### Computed band gaps for crystals of space group P4/nmm

Below are the band gaps of 7 crystals of space group P4/nmm, obtained from PBEsol+D3(BJ) calculations in GPAW. Structural relaxation preceded these calculations and used PBEsol. The mean atomic mass is not a calculated result but follows directly from the chemical formula.

| crystal | mean atomic mass (u) | band gap (eV) |
|---|---|---|
| LiBeP | 15.6 | 1.423 |
| LiBeAs | 30.3 | 1.279 |
| LiBeSb | 45.9 | 0.687 |
| RbAgO | 69.8 | 0.500 |
| RbTlO | 101.9 | 0.690 |
| LiLaBi2 | 141.0 | 0.000 |
| InBi | 161.9 | 0.000 |

The crystals LiBeP 1.423 eV, LiBeAs 1.279 eV, LiBeSb 0.687 eV differ only in one element, taken from successive rows of the same group, and their band gap decreases throughout. Crystals with a larger band gap tend to have a lower mean atomic mass. Compared with LiBeSb, RbTlO has a larger band gap (0.690 eV against 0.687 eV) but a higher mean atomic mass (101.9 u against 45.9 u), contrary to the trend.

Calculated with PBEsol+D3(BJ), band gaps tend to fall short of measured ones.